## Lattice parameter a and shear modulus for a set of crystals with the zinc-blende structure

Here are the lattice parameter a and shear modulus I calculated for 7 crystals with the zinc-blende structure, using rSCAN as implemented in VASP 6.6.1.

\begin{tabular}{lrr}
\hline
crystal & a (Å) & shear modulus (GPa) \\
\hline
InAs & 6.1103 & 24.69 \\
GaSb & 6.1350 & 36.84 \\
ZrC & 5.0836 & 41.27 \\
TiC & 4.7145 & 46.89 \\
SiGe & 5.5545 & 63.55 \\
SnC & 5.0459 & 95.05 \\
SiC & 4.3488 & 205.84 \\
\hline
\end{tabular}

The lattice parameter a and the shear modulus broadly run against each other here, so that a larger lattice parameter a usually comes with a lower shear modulus. An example that does not follow the pattern is GaSb, whose lattice parameter a of 6.1350 Å exceeds the 6.1103 Å of InAs, while the shear modulus of GaSb (36.84 GPa) is higher than that of InAs (24.69 GPa). The highest shear modulus belongs to SiC and the lowest shear modulus belongs to InAs, with values of 205.84 GPa and 24.69 GPa. Averaged over the 4 crystals that contain carbon, the shear modulus is 97.26 GPa, compared with 41.69 GPa for the rest.